**Calculated lattice parameter b, lattice parameter a, band gap and effective electron mass for crystals of space group Pmm2 that contain iodine**

The table below lists lattice parameter b, lattice parameter a, band gap and effective electron mass for 6 crystals of space group Pmm2 that contain iodine. All values were calculated with r2SCAN in VASP 6.6.1.

| crystal | b (Å) | a (Å) | band gap (eV) | electron mass (mₑ) |
|---|---|---|---|---|
| MgZnPI | 4.319 | 4.1295 | 1.839 | 0.345 |
| CaMgAsI | 4.741 | 4.5131 | 1.471 | 0.241 |
| BaCaPI | 4.971 | 4.7737 | 0.861 | 0.401 |
| SrCaAsI | 4.979 | 4.8860 | 1.048 | 0.314 |
| BaCaAsI | 5.090 | 4.9231 | 0.882 | 0.358 |
| CsSnIBrCl | 5.982 | 5.8272 | 0.703 | 0.220 |

CsSnIBrCl has the largest lattice parameter b in the table, at 5.982 Å. MgZnPI has the smallest, at 4.319 Å. The lattice parameter b and the lattice parameter a give one and the same order for all crystals in the table.

The calculations say nothing about whether all these crystals can be made. Some exist only on paper.